**Mean nearest-neighbour distance and elastic constant C13 of crystals of space group P6/mmm**

Calculations with MACE-MPA-0 in MACE gave the mean nearest-neighbour distance and elastic constant C13 of 12 crystals of space group P6/mmm. The table below shows the results.

```
crystal,mean nearest-neighbour distance (Å),C13 (GPa)
GdRu3Si2,2.557,157.77
MnB2,1.879,147.92
WB2,1.968,143.03
LaNi3B2,2.302,139.60
NbCo6Si6,2.360,117.58
YSc3B8,2.050,113.14
CdCo6Ge6,2.449,87.12
Al2Mo,2.590,72.99
ZrFe6Si6,2.399,66.94
LaAl3Pd2,2.752,66.92
MnCoSn2,2.637,40.02
Cs2Cd3SeN2,2.617,7.65
```

LaAl3Pd2 has the largest mean nearest-neighbour distance in the table (2.752 Å). The smallest belongs to MnB2 (1.879 Å). Most crystals with a higher elastic constant C13 show a smaller mean nearest-neighbour distance. Compare GdRu3Si2 and YSc3B8. The elastic constant C13 is 157.77 GPa for GdRu3Si2 and 113.14 GPa for YSc3B8. The mean nearest-neighbour distance is 2.557 Å for GdRu3Si2 and 2.050 Å for YSc3B8. So GdRu3Si2 has the higher elastic constant C13 but the larger mean nearest-neighbour distance.